## Band gap and effective electron mass of crystals that contain aluminium

Using PBE in CP2K 2026.2, we calculated the band gap and effective electron mass of 9 crystals that contain aluminium, and the results are listed below. The structures used here had been relaxed beforehand with a different method, PBEsol. The column for mean atomic mass is taken from the formula of each crystal, not from the calculations.

```
crystal,structure,mean atomic mass (u),band gap (eV),electron mass (mₑ)
Al4As3PO16,I-4,25.8,4.398,0.65
ScTaNbAlO8,P2,39.5,3.303,2.49
Na2LiAlH6,Fm-3m,8.6,2.712,0.54
Sc2AlGaCd2O8,Pm,38.5,2.070,0.39
LaTiAlSnO6,F-43m,42.8,1.974,1.14
Al3InAs2P2,R3m,50.9,1.455,0.34
Al2Ga5InAs8,Pm,69.8,0.488,0.04
AlIn2Cu3O6,P-3m1,45.3,0.333,0.57
Al4GaInSb6,P3m1,85.3,0.316,0.06
```

In most cases, the crystals with a larger band gap show a lower mean atomic mass. Exceptions exist. Take Al4As3PO16: its band gap, 4.398 eV, is larger than that of Na2LiAlH6, 2.712 eV. Yet its mean atomic mass, 25.8 u, is higher than that of Na2LiAlH6, 8.6 u. A mean band gap of 0.648 eV applies to the 4 crystals that contain indium, against 2.891 eV for all other entries.